**Crystals of four elements: density, mean nearest-neighbour distance and maximum zone-centre phonon frequency without LO shift**

This table holds calculated density, mean nearest-neighbour distance and maximum zone-centre phonon frequency without LO shift for 19 crystals of four elements. The method was SevenNet-l3i5, and the program was SevenNet. Not every crystal here is known to be makeable. Some exist only on paper. These calculations do not settle that question.

```
crystal             density (g/cm³)  mean nearest-neighbour distance (Å)  max. phonon at Γ, no LO shift (cm⁻¹)
Mn3Ni3AsP2 (P-6)                7.4                                2.292                                   397
ZrTi2Nb3N6 (P3m1)               7.1                                2.185                                   587
Ti2TaNb2N5 (C2/m)               8.5                                2.138                                   575
Pd2Pt2GeSn (Pmmm)              11.9                                2.586                                   211
Ga2InAs2N (P3m1)                5.5                                2.259                                   475
ScGaBi2O6 (R3)                  7.9                                2.079                                   637
AlInCuO4 (R3m)                  5.5                                1.957                                   641
LaY2AlO6 (P3m1)                 5.5                                2.198                                   655
AlGa2BN4 (Pm)                   4.9                                1.757                                   866
RuMo3CN3 (P3m1)                 8.8                                2.122                                   700
NbBiN2Cl2 (Cmmm)                5.8                                2.261                                   741
Sc2NbCoO6 (C2/m)                4.5                                1.994                                   670
Mn2Zn2Te3Se (P3m1)              6.3                                2.794                                   154
MnFe2Ni5Pd4 (Pmm2)              9.7                                2.544                                   308
TiNi3PtSi (P3m1)                9.7                                2.409                                   384
YAgTeS (R3m)                    5.9                                2.845                                   202
Hf2Ti2CN3 (R-3m)                9.7                                2.201                                   592
Sc3AlCu2O8 (R-3m)               4.3                                1.988                                   590
Mg2Mn2Te3Se (P3m1)              5.2                                2.859                                   229
```

The maximum zone-centre phonon frequency without LO shift spans from 154 cm⁻¹ for Mn2Zn2Te3Se to 866 cm⁻¹ for AlGa2BN4. A larger mean nearest-neighbour distance usually goes with a lower maximum zone-centre phonon frequency without LO shift in this table. Not all pairs follow the trend. NbBiN2Cl2 has a larger mean nearest-neighbour distance than Sc3AlCu2O8 (2.261 Å vs. 1.988 Å). Its maximum zone-centre phonon frequency without LO shift is higher, though: 741 cm⁻¹ vs. 590 cm⁻¹. Among the 3 crystals that contain tellurium, the mean maximum zone-centre phonon frequency without LO shift is 195 cm⁻¹. Among the others it is 564 cm⁻¹. Mean nearest-neighbour distance: 2.292 Å for Mn3Ni3AsP2, 2.261 Å for NbBiN2Cl2. Maximum zone-centre phonon frequency without LO shift: 397 cm⁻¹ and 741 cm⁻¹. Close in the first, clearly apart in the second.